This table lists the defect formation energy, outward shift of the neighbours and gap between filled and empty levels of 8 point defects in crystals that contain oxygen, which I calculated with r2SCAN in the unnamed plane-wave code.

| crystal | crystal structure | defect | defect formation energy (eV) | mean outward shift of neighbours (Å) | gap between filled and empty levels (eV) |
|---|---|---|---|---|---|
| Ca3SiO5 | R3m | O vacancy (site 2 of 9), cell of 26 atoms | 6.179 | −0.1 | 2.767 |
| Zn2BiSbO6 | R-3 | Zn-on-Sb antisite, cell of 40 atoms | 4.024 | 0.1 | 0.000 |
| GaCuO2 | R-3m | Cu vacancy, cell of 27 atoms | 1.201 | 0.0 | 0.000 |
| SnO2 | Pbcn | O vacancy, cell of 47 atoms | 4.389 | −0.1 | 1.587 |
| Ti2ZnCdO6 | R3 | Zn-on-Cd antisite, cell of 40 atoms | −0.400 | −0.1 | 3.560 |
| K2TaNbO6 | P4/mmm | O vacancy (next to 1 Nb and 1 Ta), cell of 29 atoms | 6.204 | 0.1 | 0.000 |
| Ba3ZrSn2O9 | P-3m1 | Ba vacancy (site 2 of 2), cell of 44 atoms | 9.818 | 0.1 | 0.000 |
| TaGa2SbO8 | Cmmm | O vacancy (next to 1 Ga, 1 Sb and 1 Ta), cell of 23 atoms | 3.823 | 0.0 | 1.998 |

On the whole, a larger gap between filled and empty levels goes with a smaller outward shift of the neighbours in this table. Compare the O vacancy in TaGa2SbO8 with the O vacancy in SnO2. With 1.998 eV against 1.587 eV, the O vacancy in TaGa2SbO8 has a larger gap between filled and empty levels, yet its outward shift of the neighbours of 0.0 Å is larger than the −0.1 Å of the O vacancy in SnO2. Defect energies in this data set refer to neutral defects, with atoms exchanged with the pure elements.